For 10 crystals that contain oxygen, the band gap, effective electron mass and volume per atom were calculated with LDA+U. The program used was SIESTA. The table below shows the results. The mean atomic mass in the table is not a result of the calculations. It follows directly from the chemical formula.

```
crystal       structure  mean atomic mass (u)  band gap (eV)  electron mass (mₑ)  volume per atom (Å³)
ZrTiSnPbO6         Pmm2                    56           1.56               0.304                  13.1
Ba3ZrHf2O9         Cmmm                    67           3.31               0.449                  14.1
RbNaTiO3           C2/c                    34           3.86               2.352                  14.3
SrTiSnPbO6         Pmmm                    56           2.59               0.398                  12.6
AlGaCu2O4         P-3m1                    36           1.74               0.511                  10.1
ZrTiSn2O6          P4mm                    47           1.50               0.300                  13.1
Rb2NaTi2AgO6         C2                    41           2.60               0.856                  14.5
ZrTiPb2O6          I4/m                    65           2.24               0.281                  12.8
Sr2TiSnO6          I4/m                    44           3.04               0.539                  12.4
ZrHfTiGeO8           P2                    43           3.30               1.091                  12.4
```

The band gap is largest for RbNaTiO3, at 3.86 eV, and smallest for ZrTiSn2O6, at 1.50 eV. As a rule of thumb for this table, the larger the effective electron mass, the larger the band gap. Not every pair of crystals follows it. Compare Rb2NaTi2AgO6 and Ba3ZrHf2O9. Rb2NaTi2AgO6 has the larger effective electron mass, 0.856 mₑ against 0.449 mₑ. Its band gap, however, is smaller: 2.60 eV against 3.31 eV.